Overview of mean nearest-neighbour distance and band gap in films that contain nitrogen

The table lists the mean nearest-neighbour distance and band gap of 18 films that contain nitrogen, calculated with HSE06 in the unnamed code.

| crystal | crystal structure | film | mean nearest-neighbour distance (Å) | band gap (eV) |
|---|---|---|---|---|
| Ba2ZnAsN(010) | P2_1/m | 6.2 Å | 2.2338 | 0.76 |
| MgZn2N2(10-11) | P-3m1 | 5.1 Å | 2.0735 | 1.15 |
| Mg3N2(11-20) | R-3c | 8.1 Å | 2.0337 | 1.26 |
| Ba3ZnN2O(110) | P4/mmm | 8.6 Å | 2.2635 | 1.42 |
| Sr2NF(001) | Fd-3m | 7.9 Å | 2.5462 | 1.58 |
| GeN2(001) | Pa-3 | 9.4 Å | 1.6128 | 2.37 |
| CdGeN2(010) | Pna2_1 | 3.4 Å | 1.8512 | 2.42 |
| CdSiN2(010) | Pna2_1 | 13.3 Å | 1.8411 | 2.64 |
| Mg2SbN3(100) | Cmc2_1 | 15.4 Å | 1.9895 | 2.74 |
| Zn2GaNO2(100) | Cmc2_1 | 14.4 Å | 1.9145 | 2.77 |
| ZnAlNO(100) | Pca2_1 | 8.2 Å | 1.8119 | 3.07 |
| ZrZnN2(11-20) | P3m1 | 8.2 Å | 1.9695 | 3.21 |
| CdCN2(11-20) | R-3m | 12.3 Å | 1.4927 | 3.33 |
| Ca2PN3(001) | Cmce | 11.2 Å | 1.8763 | 3.45 |
| TaZn2N3(100) | Cmc2_1 | 14.6 Å | 1.9409 | 3.45 |
| Hf2CN4(10-11) | P-3m1 | 11.3 Å | 1.7078 | 3.79 |
| MgCN2(11-20) | P6_3/mmc | 6.5 Å | 1.4347 | 4.60 |
| SrN6(010) | Fddd | 8.6 Å | 1.3717 | 4.78 |

As a tendency, band gap and mean nearest-neighbour distance move in opposite directions across these crystals. The tendency does not hold for TaZn2N3(100) and GeN2(001). With 3.45 eV against 2.37 eV, TaZn2N3(100) leads in band gap, while its mean nearest-neighbour distance of 1.9409 Å is larger than the 1.6128 Å of GeN2(001). Of all entries, SrN6(010) has the largest band gap, 4.78 eV, and Ba2ZnAsN(010) the smallest, 0.76 eV.